**Change in volume per atom and gap between filled and empty levels in a set of hafnium-doped crystals**

Here we have calculated the change in volume per atom and gap between filled and empty levels for 6 hafnium-doped crystals, using PBE+D3(BJ) as the method and VASP as the program, and collected the results in a table.

| crystal | crystal structure | defect | change in volume (%) | gap between filled and empty levels (eV) |
|---|---|---|---|---|
| PtSn2Se6 | P-3m1 | Hf-doped, cell of 36 atoms | -0.4 | 0.0 |
| ZrSn2S6 | P-3m1 | Hf-doped, cell of 36 atoms | -0.1 | 0.9 |
| KNbCl6 | P2_1 | Hf-doped, cell of 32 atoms | 0.9 | 0.0 |
| SnS2 | CdI2 type | Hf-doped, −2.4% biaxial strain in the (0001) plane, cell of 27 atoms | 0.1 | 1.2 |
| Sn3Se4S2 | P3m1 | Hf-doped, cell of 36 atoms | -0.4 | 0.3 |
| ZrSn2Se2S4 | P3m1 | Hf-doped, cell of 36 atoms | 0.0 | 0.5 |

Knowing the gap between filled and empty levels of a crystal in this table does not tell us much about its change in volume per atom, since the two show no clear relation here.